For this exercise we take 10 crystals of space group P-4m2 that contain ruthenium and tabulate their lattice parameter a and maximum zone-centre phonon frequency without LO shift, values that were calculated with PET-OMat-S using UPET 0.3.1.

| crystal | a (Å) | max. phonon at Γ, no LO shift (cm⁻¹) |
|---|---|---|
| La2CuRuSb4 | 4.44 | 193.24 |
| Co3Ni3Ru2 | 3.62 | 235.65 |
| FeNi3PtRu3 | 3.73 | 243.39 |
| MnCo2Ni4Ru | 3.59 | 265.79 |
| NiPd2RuGe2 | 3.72 | 273.82 |
| Ce2FeRuSi2 | 4.13 | 374.69 |
| Lu2FeRuSi2 | 4.07 | 386.70 |
| La2FeRuSi2 | 4.16 | 389.47 |
| HfVRu2O8 | 3.87 | 650.20 |
| Sc2Fe3Ru3C2 | 3.97 | 690.21 |

The maximum zone-centre phonon frequency without LO shift does not follow the lattice parameter a in any obvious way here. The maximum zone-centre phonon frequency without LO shift ranges from 193.24 cm⁻¹ for La2CuRuSb4 up to 690.21 cm⁻¹ for Sc2Fe3Ru3C2. Among the crystals, 4 contain nickel. Their mean maximum zone-centre phonon frequency without LO shift is 254.66 cm⁻¹, against 447.42 cm⁻¹ for the others. Calculations of this kind do not show whether all of these crystals can actually be made, and some of them exist only on paper.